Crystals of space group P3m1, calculated minimum direct gaps

Calculated values (LDA, CP2K) of the minimum direct gaps are listed for 18 crystals of space group P3m1. Structures: relaxed with PBE before these calculations. The mean atomic mass is not a calculated result. It follows from the formula.

```
crystal      mean atomic mass (u)  minimum direct gap (eV)
ScAlGa4N6                      36                    2.154
TiSiC2                         25                    1.218
Al7GaN8                        23                    3.403
Al3SbAsP                       51                    0.496
Sc2CS                          33                    1.271
Zn2Cd4Se3S3                    76                    0.317
SiGe                           50                    0.634
Al2AsP                         40                    1.733
Al4InBN6                       26                    1.331
VGaC2                          36                    1.187
MgZnCdO3                       42                    0.809
Si7SnC8                        26                    2.595
AlGa2As3                       65                    0.289
Al3InB2N6                      25                    1.076
MgZnSeS                        50                    1.354
Mg2CdAsP                       53                    0.405
SiPbC2                         65                    1.005
AlGaInN3                       42                    0.744
```

In most cases, the crystal with the higher mean atomic mass has the smaller minimum direct gap. Counterexample: Al2AsP and Al3InB2N6. Mean atomic mass: 40 u and 25 u. Minimum direct gap: 1.733 eV and 1.076 eV. So Al2AsP has the higher mean atomic mass and yet the larger minimum direct gap. The tendency fails for ScAlGa4N6 and TiSiC2 too: with 36 u against 25 u, ScAlGa4N6 has the higher mean atomic mass, but with 2.154 eV against 1.218 eV, its minimum direct gap is larger than that of TiSiC2. Of all entries, Al7GaN8 has the largest minimum direct gap and AlGa2As3 the smallest: 3.403 eV and 0.289 eV. The 3 crystals that contain cadmium have a mean minimum direct gap of 0.510 eV, the others one of 1.366 eV.

These calculations do not show whether all of these crystals can be made. Some of them exist only on paper.